# The mean nearest-neighbour distance and density of crystals of space group P4/nmm compared

For this exercise we take 13 crystals of space group P4/nmm and tabulate their mean nearest-neighbour distance and density, values that were calculated with rev-vdW-DF2 using CP2K 2026.2. Only the mean atomic mass does not stem from the calculations, since the formula already determines it.

| crystal | mean nearest-neighbour distance (Å) | density (g/cm³) | mean atomic mass (u) |
|---|---|---|---|
| ZrSnTe | 3.034 | 7.471 | 112.5 |
| SrCuTeF | 2.605 | 5.919 | 74.4 |
| SiSnTe | 2.953 | 5.727 | 91.5 |
| GeSnO2 | 2.188 | 5.513 | 55.8 |
| SrO | 2.466 | 5.061 | 51.8 |
| SrBrF | 2.758 | 4.704 | 62.2 |
| SrHBr | 2.750 | 4.305 | 56.2 |
| CsAgCl2 | 2.797 | 4.133 | 77.9 |
| CsRbNaScF6 | 2.272 | 3.934 | 40.0 |
| SrHCl | 2.688 | 3.514 | 41.4 |
| KLiTe | 3.081 | 3.272 | 57.9 |
| RbCaAs | 3.143 | 3.190 | 66.8 |
| CsLiCl2 | 2.680 | 3.098 | 52.7 |

- Broadly speaking, the crystals with a larger mean nearest-neighbour distance are also those with a higher mean atomic mass, though the link is a tendency rather than a rule.
- One exception is SrHBr compared with SrCuTeF. Its mean nearest-neighbour distance of 2.750 Å exceeds the 2.605 Å of SrCuTeF, while its mean atomic mass of 56.2 u is lower than the 74.4 u of SrCuTeF.
- The mean nearest-neighbour distance ranges from 2.188 Å for GeSnO2 up to 3.143 Å for RbCaAs.